How films that contain lanthanum compare in mean nearest-neighbour distance, work function and density of states near the Fermi level

Here are 11 films that contain lanthanum, each with its mean nearest-neighbour distance, work function and density of states near the Fermi level. The numbers come from calculations with r2SCAN, run in the unnamed plane-wave code.

| crystal | crystal structure | film | mean nearest-neighbour distance (Å) | work function (eV) | DOS within 0.2 eV of the Fermi level (states/eV per atom) |
|---|---|---|---|---|---|
| LaY(11-20) | R3m | 5.5 Å | 3.462 | 2.788 | 1.853 |
| La2Lu3Sc(11-20) | – | 11 Å, Sc at the surface | 3.420 | 3.248 | 1.741 |
| La3In(111) | Cu3Au type | 8.8 Å | 3.409 | 3.093 | 1.211 |
| LaScTe(100) | P4/nmm | 11.1 Å | 3.123 | 3.050 | 0.947 |
| LaCo2Ge2(100) | I4/mmm | 6.0 Å | 2.423 | 3.833 | 0.870 |
| LaRu2As2(100) | I4/mmm | 4.2 Å | 2.521 | 3.927 | 0.801 |
| LaPt2Si2(110) | P4/nmm | 4.3 Å | 2.522 | 3.887 | 0.639 |
| LaGeSn(100) | I-4m2 | 4.3 Å | 2.829 | 3.510 | 0.529 |
| LaPd3(111) | Cu3Au type | 7.3 Å | 2.896 | 3.539 | 0.433 |
| La3Ce2C10(110) | – | 14 Å, Ce at the surface | 1.742 | 2.365 | 0.372 |
| Sr2La3C10(110) | – | 14 Å, Sr at the surface | 1.732 | 2.310 | 0.220 |

Look down the table, and a pattern appears. A higher density of states near the Fermi level generally goes with a larger mean nearest-neighbour distance. Compare LaCo2Ge2(100) with LaPd3(111). The density of states near the Fermi level is 0.870 states/eV per atom for LaCo2Ge2(100) and 0.433 states/eV per atom for LaPd3(111). The mean nearest-neighbour distance is 2.423 Å for LaCo2Ge2(100) and 2.896 Å for LaPd3(111). So LaCo2Ge2(100) has the higher density of states near the Fermi level but the smaller mean nearest-neighbour distance. LaY(11-20) has the highest density of states near the Fermi level in the table. The lowest belongs to Sr2La3C10(110).